### Crystals of space group F-43m, calculated volume per atom, density and formation energy

The table below lists the volume per atom, density and formation energy of 13 crystals of space group F-43m, calculated with WC in Quantum ESPRESSO 7.5. The mean atomic mass is not a result of the calculations. It follows directly from the formula.

| crystal | volume per atom (Å³) | mean atomic mass (u) | density (g/cm³) | formation energy (eV/atom) |
|---|---|---|---|---|
| LiMgAgSn | 18.5 | 64.46 | 5.775 | -0.301 |
| CuAgPdBi | 17.5 | 121.70 | 11.520 | 0.057 |
| Li2InAg | 17.1 | 59.14 | 5.729 | -0.320 |
| CuAgPdSb | 16.5 | 99.90 | 10.074 | -0.043 |
| Li2InPd | 15.8 | 58.78 | 6.183 | -0.502 |
| Li2InPt | 15.6 | 80.95 | 8.592 | -0.574 |
| Li2InNi | 14.4 | 46.85 | 5.401 | -0.206 |
| AlCuAgPd | 14.1 | 76.20 | 8.966 | -0.341 |
| AlCoAgIr | 13.8 | 96.50 | 11.635 | 0.027 |
| ZnIn4CdO8 | 13.3 | 54.65 | 6.833 | -1.526 |
| BaSrZrTiO6 | 13.2 | 46.00 | 5.773 | -3.289 |
| BaSrHfTiO6 | 13.2 | 54.73 | 6.905 | -3.340 |
| AlCoCuIr | 12.3 | 85.42 | 11.550 | -0.239 |

CuAgPdBi has the highest formation energy in the table, 0.057 eV/atom, and BaSrHfTiO6 the lowest, -3.340 eV/atom. As a rule, the mean atomic mass tends to be higher where the formation energy is higher. An example that does not fit is Li2InNi, whose formation energy (-0.206 eV/atom) is higher than that of Li2InPt (-0.574 eV/atom), although its mean atomic mass (46.85 u) is lower than that of Li2InPt (80.95 u).